# Crystals that contain vanadium: calculated maximum atomic spin moments

Calculations with HSE06 in VASP 6.6.1 give the maximum atomic spin moments listed below for 11 crystals that contain vanadium. The geometries used here come from a relaxation carried out beforehand with r2SCAN. The column of mean atomic mass requires no calculation, as it is determined by the formula.

```
crystal,mean atomic mass (u),max. spin moment of an atom (μB)
VWO5 (Pmn2_1),45,1.01
Zr3VN4 (Pm-3m),48,2.38
VZnCu2S4 (I-4),46,1.17
V4GaTe8 (F-43m),100,2.11
VO2 (Fd-3m),28,0.97
NaVMnF6 (P4_2nm),27,4.64
V3WO8 (C2/m),39,1.78
VMnCuF6 (P4_2nm),31,4.64
VO2 (P4_2/mnm),28,1.02
V2AlO4 (spinel),28,2.24
HfVF6 (Fm-3m),43,2.71
```

No clear connection between the mean atomic mass and the maximum atomic spin moment can be seen among these crystals. For the 3 crystals that contain fluorine, the maximum atomic spin moment averages 4.00 μB. The other crystals average 1.58 μB.